The following values are calculated, not measured: maximum atomic spin moment and density of states near the Fermi level for 7 crystals that contain vanadium, obtained with LDA in GPAW. Before these calculations, the structures were relaxed with a different method, r2SCAN+D3(BJ). Unlike the other columns, the mean atomic mass is taken from the formula rather than from any calculation.

```
crystal     structure  max. spin moment of an atom (μB)  DOS within 0.2 eV of the Fermi level (states/eV per atom)  mean atomic mass (u)
VPtTe4           P2/m                             1.470                                                        0.7                   126
VClO             Pmmn                             1.800                                                        1.0                    34
VSe2        CdI2 type                             0.562                                                        0.8                    70
VSnSe2S2           Pm                             0.717                                                        0.5                    65
VPt2Te3Se3       P3m1                             1.546                                                        0.5                   118
VP2S6              R3                             1.036                                                        0.6                    34
VSnSe2S2         P3m1                             1.071                                                        0.4                    65
```

Comparing the density of states near the Fermi level with the maximum atomic spin moment across the table, no consistent relation emerges.